## Point defects in crystals that contain aluminium: maximum atomic spin moment and gap between filled and empty levels

Each row of the table belongs to one of 15 point defects in crystals that contain aluminium and gives maximum atomic spin moment and gap between filled and empty levels, calculated with HSE06@PBE in GPAW. All structures come from an earlier relaxation with PBEsol, a different method.

```
crystal      crystal structure                                              defect  max. spin moment of an atom (μB)  gap between filled and empty levels (eV)
MgZnAl4O8                F-43m                    H interstitial, cell of 29 atoms                              0.21                                      2.45
Al5GaN6                   P31m                    N interstitial, cell of 37 atoms                              0.22                                      1.76
La3Al3N2O6                  Cm  La vacancy (next to 1 N and 3 O), cell of 27 atoms                              0.49                                      1.47
AlB3N4                    Amm2           N vacancy (next to 4 B), cell of 47 atoms                              0.10                                      0.78
TaAlO4                    Cmmm                           W-doped, cell of 24 atoms                              0.52                                      1.27
TaNbAl2N4O2                 P1                          Si-doped, cell of 30 atoms                              0.18                                      1.50
NaAlH2CO5                 Imma                           P-doped, cell of 40 atoms                              0.29                                      1.71
AlN                   wurtzite                           C-doped, cell of 36 atoms                              0.17                                      1.30
LaAlO3                    Cmcm          Al vacancy (site 1 of 2), cell of 29 atoms                              0.45                                      1.42
AlB5N6                      R3           N vacancy (site 1 of 4), cell of 47 atoms                              0.14                                      1.21
AlGaO3                      Cc                           N-doped, cell of 40 atoms                              0.29                                      3.09
Al2O3                     C2/m                                             5.56% F                              0.12                                      1.59
Al4As3P                  P-43m                   As interstitial, cell of 65 atoms                              0.22                                      0.82
SrAl4O7                   C2/c          Al vacancy (site 2 of 2), cell of 23 atoms                              0.44                                      1.00
Al2GaN3                 Cmc2_1           N vacancy (site 2 of 3), cell of 47 atoms                              0.13                                      0.95
```

Across the table, the maximum atomic spin moment and the gap between filled and empty levels vary without a clear connection. On average, the maximum atomic spin moment is 0.33 μB for the 9 crystals that contain oxygen and 0.16 μB for the others. At the top of the range, W-doped TaAlO4 reaches a maximum atomic spin moment of 0.52 μB. At the bottom stands the N vacancy in AlB3N4 with 0.10 μB.